The values of density, formation energy and mean nearest-neighbour distance in this table are calculated, not measured. They come from PBEsol runs in GPAW for 15 crystals of space group P4/mmm that contain arsenic. Unlike the other columns, the mean atomic mass follows directly from the formula.

```
crystal     density (g/cm³)  formation energy (eV/atom)  mean atomic mass (u)  mean nearest-neighbour distance (Å)
Na6BiAs                 3.5                     -0.3608                  52.7                                 3.16
NaAs                    4.1                     -0.2267                  49.0                                 2.96
CaYAsS                  4.2                     -1.8524                  59.0                                 2.85
ScAlAs2                 4.8                     -0.7435                  55.4                                 2.66
Cs2AgAsBr6              4.9                     -1.1281                  92.8                                 2.87
Li4In2SbAs              5.1                     -0.3489                  56.8                                 2.86
AlGeAsSe                5.4                     -0.2501                  63.4                                 2.68
AlSnAsSe                5.7                     -0.2470                  74.9                                 2.79
CsZn4AsN2               6.1                      0.0493                  62.2                                 2.31
GaInAs2                 6.7                      0.1080                  83.6                                 2.78
AlPbAsSe                6.9                     -0.1877                  97.0                                 2.83
Ba2TaAsO6               7.4                     -2.5301                  62.7                                 2.17
AuAs3                   8.9                      0.0974                 105.4                                 2.63
InAuAs2                 9.4                      0.2372                 115.4                                 2.68
InNi6As                 9.6                     -0.1729                  67.7                                 2.49
```

The mean atomic mass and the density tend to rise together. Some crystals do not follow this. Cs2AgAsBr6 has a higher mean atomic mass than Ba2TaAsO6, at 92.8 u against 62.7 u. Yet its density is lower, at 4.9 g/cm³ against 7.4 g/cm³. Cs2AgAsBr6 is the less dense of the two, even with heavier atoms. Its volume per atom is 31.761 Å³, while that of Ba2TaAsO6 is 13.979 Å³. As density is mean atomic mass divided by volume per atom, the volume difference decides it. AlPbAsSe too goes against the tendency when set beside InNi6As. It has the higher mean atomic mass of the two, 97.0 u compared with 67.7 u for InNi6As. Its density, 6.9 g/cm³, is lower than the 9.6 g/cm³ found for InNi6As. More room per atom explains why AlPbAsSe is less dense than InNi6As. The volume per atom is 23.280 Å³ for AlPbAsSe and 11.750 Å³ for InNi6As. This difference outweighs the heavier atoms of AlPbAsSe. Density depends on nothing but these two quantities. In the series AlGeAsSe 5.4 g/cm³, AlSnAsSe 5.7 g/cm³, AlPbAsSe 6.9 g/cm³, one element moves down its group of the periodic table. The density rises at each step.